The table below lists the densities of states near the Fermi level of 19 crystals that contain gold, as calculated with LDA in VASP. Unlike the other columns, the mean atomic mass was not calculated but derived from the formula.

<table>
<tr><th>crystal</th><th>structure</th><th>DOS within 0.2 eV of the Fermi level (states/eV per atom)</th><th>mean atomic mass (u)</th></tr>
<tr><td>Cu3Au3Bi2</td><td>Amm2</td><td>0.354</td><td>150</td></tr>
<tr><td>CuAu</td><td>Amm2</td><td>0.245</td><td>130</td></tr>
<tr><td>Zn3CoAu</td><td>P3m1</td><td>0.609</td><td>90</td></tr>
<tr><td>Au5Sn</td><td>R32</td><td>0.267</td><td>184</td></tr>
<tr><td>Au5Sb</td><td>R32</td><td>0.275</td><td>184</td></tr>
<tr><td>In4AgAu3</td><td>R3</td><td>0.273</td><td>145</td></tr>
<tr><td>Cu4Au</td><td>R-3m</td><td>0.296</td><td>90</td></tr>
<tr><td>AuPdSn4</td><td>P4/mmm</td><td>0.386</td><td>130</td></tr>
<tr><td>InNiAuSn</td><td>P3m1</td><td>0.490</td><td>122</td></tr>
<tr><td>Au2PdSn</td><td>Heusler</td><td>0.454</td><td>155</td></tr>
<tr><td>AuSbTe2</td><td>P3m1</td><td>0.355</td><td>143</td></tr>
<tr><td>ScZnAu6</td><td>P4/mmm</td><td>0.440</td><td>162</td></tr>
<tr><td>LiZnAuSn</td><td>F-43m</td><td>0.229</td><td>97</td></tr>
<tr><td>Ag2Au2PdSb</td><td>P-4m2</td><td>0.413</td><td>140</td></tr>
<tr><td>MnAu3B2C2</td><td>P-6m2</td><td>0.498</td><td>86</td></tr>
<tr><td>Au3Pd</td><td>I4/mmm</td><td>0.321</td><td>174</td></tr>
<tr><td>In2AgAu</td><td>Cmmm</td><td>0.288</td><td>134</td></tr>
<tr><td>LaGa3Au</td><td>I-4m2</td><td>0.265</td><td>109</td></tr>
<tr><td>Li2AuBi</td><td>Heusler</td><td>0.295</td><td>105</td></tr>
</table>

Of the crystals listed, Zn3CoAu has the highest density of states near the Fermi level, at 0.609 states/eV per atom, and LiZnAuSn the lowest, at 0.229 states/eV per atom. No consistent connection is found between the mean atomic mass and the density of states near the Fermi level of the crystals listed.